Outward shift of the neighbours and maximum shift of a host atom for a set of germanium vacancies

The table lists 18 germanium vacancies with their outward shift of the neighbours and maximum shift of a host atom, all calculated with MACE-MPA-0 in MACE.

| crystal | crystal structure | defect | mean outward shift of neighbours (Å) | max. shift of a host atom (Å) |
|---|---|---|---|---|
| SiGe15 | P3m1 | Ge vacancy (site 2 of 15), cell of 47 atoms | -0.59 | 2.099 |
| GePb | zinc blende | Ge vacancy, cell of 31 atoms | -0.32 | 0.320 |
| Ge5Sn | P3m1 | Ge vacancy (site 4 of 5), cell of 23 atoms | -0.30 | 0.498 |
| Si5Ge5Sn2 | P3m1 | Ge vacancy (site 1 of 5), cell of 35 atoms | -0.24 | 0.441 |
| Si3Ge3Sn | Imm2 | Ge vacancy (site 3 of 6), cell of 27 atoms | -0.22 | 0.790 |
| W2Si3Ge | Amm2 | Ge vacancy, cell of 35 atoms | -0.03 | 0.131 |
| Ti5Ge3 | P6_3/mcm | Ge vacancy, cell of 31 atoms | -0.03 | 0.105 |
| Pt8Si5Ge3 | Pm | Ge vacancy (next to 2 Ge and 6 Pt), cell of 31 atoms | -0.02 | 0.171 |
| MoGe2 | Pnma | Ge vacancy (10-fold site), cell of 23 atoms | 0.00 | 0.160 |
| Ti4AlGeC2 | P-6m2 | Ge vacancy, cell of 31 atoms | 0.00 | 0.051 |
| Ge2SiN4 | P2_1/m | Ge vacancy (site 1 of 2), cell of 27 atoms | 0.01 | 0.151 |
| Ge3SnTe3Se | Pm | Ge vacancy (site 2 of 3), cell of 31 atoms | 0.05 | 0.459 |
| SiGe2SnO8 | Imm2 | Ge vacancy (site 2 of 2), cell of 35 atoms | 0.09 | 0.216 |
| Si3Ge3N8 | R-3m | Ge vacancy (4-fold site), cell of 27 atoms | 0.09 | 0.120 |
| GeSnO4 | Pnc2 | Ge vacancy, cell of 23 atoms | 0.11 | 0.248 |
| SiGe3Sn2N8 | C2/m | Ge vacancy (6-fold site), cell of 27 atoms | 0.13 | 0.243 |
| In2Ge2O7 | Fd-3m | Ge vacancy, cell of 43 atoms | 0.23 | 0.398 |
| Ag2GeO3 | Pmmn | Ge vacancy, cell of 23 atoms | 0.33 | 0.394 |

In this table the outward shift of the neighbours and the maximum shift of a host atom show no clear relation. The outward shift of the neighbours is largest for the Ge vacancy in Ag2GeO3 (0.33 Å) and smallest for the Ge vacancy in SiGe15 (-0.59 Å). Split by whether they contain oxygen, the crystals give mean outward shifts of the neighbours of 0.19 Å (the 4 that do) and -0.10 Å (the rest).